The table lists the band gap, shear modulus, elastic constant C13 and mean nearest-neighbour distance of 6 crystals that contain rubidium, calculated with LDA in the unnamed code.

```
crystal,structure,band gap (eV),shear modulus (GPa),C13 (GPa),mean nearest-neighbour distance (Å)
Rb2TaNbO6,P4/mmm,1.55,134.10,89.5,2.160
Rb3TaO8,I-42m,3.43,18.26,19.8,1.827
Rb2PdC2,P-3m1,1.52,16.23,12.3,2.118
Cs2RbTaO8,I-42m,3.44,12.95,21.1,1.848
Cs2RbTaS8,I-42m,0.78,10.89,9.8,2.395
CsRb2TaO8,I-42m,3.41,16.13,17.5,1.845
```

Crystals with a larger band gap tend to have a higher elastic constant C13. The trend does not hold for Rb3TaO8 relative to Rb2TaNbO6: band gap 3.43 eV against 1.55 eV, elastic constant C13 19.8 GPa against 89.5 GPa. The crystal with the larger band gap thus has the lower elastic constant C13. No crystal in the table exceeds Rb2TaNbO6 in elastic constant C13 (89.5 GPa), and none falls below Cs2RbTaS8 (9.8 GPa). The band gaps obtained with LDA are as a rule smaller than measured band gaps.